Table 1 gives calculated values of density of states near the Fermi level and Fermi velocity for 11 crystals that contain copper. The calculations used revPBE and were run in FLEUR MaX-R8.1. Before these calculations, all structures had been relaxed with PBE. Unlike the other columns, the mean atomic mass comes from the formula alone.

| crystal | structure | DOS within 0.2 eV of the Fermi level (states/eV per atom) | mean Fermi velocity (×10⁵ m/s) | mean atomic mass (u) |
|---|---|---|---|---|
| NbCu | P4/mmm | 0.860 | 5.307 | 78.2 |
| CuMo | P4/mmm | 0.724 | 5.549 | 79.7 |
| TaCo2Cu | P4/mmm | 0.622 | 1.884 | 90.6 |
| ZnCuO2 | P-6m2 | 0.528 | 2.854 | 40.2 |
| CoCu | P-3m1 | 0.528 | 4.934 | 61.2 |
| GaNiCuAu | F-43m | 0.458 | 7.630 | 97.2 |
| Cu2BiSb | P-6m2 | 0.423 | 7.754 | 114.5 |
| Zn2NiCu | P4/mmm | 0.414 | 6.765 | 63.2 |
| Al2CuRh | Heusler | 0.360 | 8.375 | 55.1 |
| LiCu2 | CdI2 type | 0.302 | 9.271 | 44.7 |
| CaCuO2 | P4/mmm | 0.181 | 6.571 | 33.9 |

Where the Fermi velocity is higher, the density of states near the Fermi level is usually lower. The trend does not hold for Cu2BiSb relative to CaCuO2. The Fermi velocity is higher for Cu2BiSb (7.754 ×10⁵ m/s) than for CaCuO2 (6.571 ×10⁵ m/s). The density of states near the Fermi level of Cu2BiSb (0.423 states/eV per atom) is nonetheless higher than that of CaCuO2 (0.181 states/eV per atom). Of the crystals listed, LiCu2 has the highest Fermi velocity, at 9.271 ×10⁵ m/s. The lowest Fermi velocity belongs to TaCo2Cu, at 1.884 ×10⁵ m/s.